Results for crystals of space group Cmmm: formation energy and density of states near the Fermi level

The following values of formation energy and density of states near the Fermi level were obtained from PBEsol calculations in Quantum ESPRESSO for 17 crystals of space group Cmmm. The column of mean atomic mass requires no calculation, as it is determined by the formula.

```
crystal    formation energy (eV/atom)  DOS within 0.2 eV of the Fermi level (states/eV per atom)  mean atomic mass (u)
NbAl2Ru3                       -0.609                                                        0.4                 75.01
Nb2VW3                         -0.057                                                        0.7                131.38
YZr2InN4                       -1.317                                                        0.2                 55.28
IrRu                            0.468                                                        1.6                146.64
VRuO4                          -1.774                                                        0.6                 36.00
ZrV3N4                         -1.318                                                        0.7                 37.51
CuRu                            0.422                                                        1.3                 82.31
VWSe4                          -0.341                                                        0.8                 91.78
Mn3Zn4Pt                       -0.077                                                        0.7                 77.68
La3Pb7                         -0.543                                                        0.5                186.71
TaAsS4                         -0.452                                                        0.2                 64.02
Au7Pd                          -0.035                                                        0.3                185.65
ScZr2InN4                      -1.388                                                        0.2                 49.78
PdPt3                          -0.024                                                        1.8                172.91
Co3Cu2Pt                        0.200                                                        1.2                 83.16
TiWO4                          -2.505                                                        0.6                 49.28
LaGaInCo                       -0.367                                                        0.9                 95.60
```

The formation energy is highest for IrRu, at 0.468 eV/atom, and lowest for TiWO4, at -2.505 eV/atom. The table shows a tendency for the mean atomic mass to be higher in crystals whose formation energy is higher. One exception concerns CuRu and La3Pb7. The formation energy is higher for CuRu (0.422 eV/atom) than for La3Pb7 (-0.543 eV/atom), while the mean atomic mass of CuRu, at 82.31 u, is lower than that of La3Pb7, at 186.71 u.